The table holds calculated band gaps for 9 crystals of two elements. The method was HSE06, and the program was VASP 6.6.1. The atomic positions and cells had already been relaxed with PBE. The mean atomic mass does not come from the calculations. It is found from the formula alone.

```
crystal,structure,mean atomic mass (u),band gap (eV)
SiO2,P4_12_12,20.0,7.31
AlSb,zinc blende,74.4,1.90
Si3N4,P6_3/m,20.0,5.71
SiC,wurtzite,20.0,3.23
Si2Ge,Cm,42.9,0.99
Na2S,P6_3/mmc,26.0,2.66
Au2Bi,cubic Laves,201.0,0.00
NdO,P6_3/mmc,80.1,0.00
Si3Sn,Pmn2_1,50.7,0.75
```

Split the table in two. The 5 crystals that contain silicon have a mean band gap of 3.60 eV. The rest have 1.14 eV. The mean atomic mass and the band gap mostly move in opposite ways. A crystal with a higher mean atomic mass usually has a smaller band gap. The trend fails for AlSb and Si2Ge. Their mean atomic mass values are 74.4 u and 42.9 u. Their band gap values are 1.90 eV and 0.99 eV. The band gap of AlSb is larger, although its mean atomic mass is higher.